This table collects MACE-MPA-0 results for the bulk modulus, longitudinal speed of sound and mean nearest-neighbour distance of 12 crystals of space group Cc. I performed the calculations with MACE. The mean atomic mass is taken from the formula of each crystal and does not come from the computations.

| crystal | mean atomic mass (u) | bulk modulus (GPa) | longitudinal speed of sound (km/s) | mean nearest-neighbour distance (Å) |
|---|---|---|---|---|
| HfSiN2O | 50.1 | 122.31 | 5.9 | 1.732 |
| TaSbO5 | 54.7 | 124.55 | 5.6 | 1.943 |
| SiGeCSO | 32.2 | 45.93 | 5.3 | 1.825 |
| TiSiN2O | 24.0 | 77.62 | 6.6 | 1.719 |
| Al3AsP2 | 36.3 | 93.77 | 7.3 | 2.390 |
| NbSbO5 | 42.1 | 112.96 | 6.0 | 1.936 |
| AlInO3 | 38.0 | 82.78 | 5.7 | 1.840 |
| FeCoB2 | 34.1 | 259.94 | 7.9 | 1.955 |
| ScBS2O | 27.2 | 92.59 | 7.1 | 1.710 |
| BaGa2O4 | 48.7 | 71.88 | 4.9 | 1.983 |
| Li2HgSiTeSe3 | 75.9 | 27.45 | 3.0 | 2.447 |
| Si3Ge3N8 | 29.6 | 181.52 | 8.7 | 1.765 |

In terms of bulk modulus, FeCoB2 (259.94 GPa) and Li2HgSiTeSe3 (27.45 GPa) mark the two ends of the set. In general, the longitudinal speed of sound is higher where the bulk modulus is higher, although the trend is not strict. An exception: TaSbO5 has a higher bulk modulus than TiSiN2O (124.55 GPa against 77.62 GPa), yet its longitudinal speed of sound of 5.6 km/s is lower than the 6.6 km/s of TiSiN2O.